**Calculated minimum direct gap and effective hole mass for a set of crystals of space group Cm that contain arsenic**

For 10 crystals of space group Cm that contain arsenic, the minimum direct gap and effective hole mass listed in the table are results of calculations carried out with CP2K 2026.2 at the PBE level. The structures had been optimised beforehand with PBEsol, a different method from that of the present calculations.

```
crystal     minimum direct gap (eV)  hole mass (mₑ)
AlGaInAs3                     0.554            0.10
In6AsP5                       0.503            0.10
Ga3AlAs4                      0.676            0.13
AlGa5As2P4                    1.345            0.20
Al2InAs3                      1.096            0.20
AlB5As2P4                     1.517            0.26
Al4SbAs3                      0.910            0.26
Al5As3P2                      1.910            0.29
Al2Ga4AsP5                    1.398            0.29
Al4AsP3                       1.743            0.32
```

The minimum direct gap spans the range from 0.503 eV for In6AsP5 to 1.910 eV for Al5As3P2. Taken together, the entries show the minimum direct gap growing with the effective hole mass in most cases, so that a larger effective hole mass mostly goes with a larger minimum direct gap. A counterexample is provided by Al4SbAs3, whose effective hole mass is larger than that of AlGa5As2P4 (0.26 mₑ against 0.20 mₑ) while its minimum direct gap is smaller (0.910 eV against 1.345 eV). Those 3 crystals in the table that contain indium show a mean minimum direct gap of 0.718 eV, the rest one of 1.357 eV.